## Table of minimum direct gaps for crystals of three elements

For 9 crystals of three elements, the table gives the minimum direct gaps as calculated with mBJ using VASP 6.6.1. Structural relaxation preceded these calculations and used PBE. No calculation is needed for the mean atomic mass, which the formula fixes.

| crystal | structure | minimum direct gap (eV) | mean atomic mass (u) |
|---|---|---|---|
| SiGeO4 | P2_1/c | 4.519 | 27.5 |
| KAsF6 | R-3 | 7.929 | 28.5 |
| YAlO3 | P6_3/mmc | 5.841 | 32.8 |
| Zn3SiO5 | P4/nmm | 3.639 | 33.8 |
| AgSbF4 | R-3m | 3.589 | 50.9 |
| Hf2SiN4 | Cc | 3.378 | 63.0 |
| K2CuSb | Cmcm | 1.865 | 65.9 |
| Tl3As5O9 | P31m | 4.060 | 66.6 |
| Ga4As3P | I-42m | 1.563 | 66.8 |

In most cases, a crystal with a larger minimum direct gap has a lower mean atomic mass. Tl3As5O9 has a larger minimum direct gap than AgSbF4 (4.060 eV against 3.589 eV). Its mean atomic mass, at 66.6 u, is nevertheless higher than the 50.9 u of AgSbF4. The minimum direct gap ranges from 1.563 eV for Ga4As3P to 7.929 eV for KAsF6. With almost equal minimum direct gap, 3.639 eV for Zn3SiO5 and 3.589 eV for AgSbF4, the two differ clearly in mean atomic mass: 33.8 u against 50.9 u.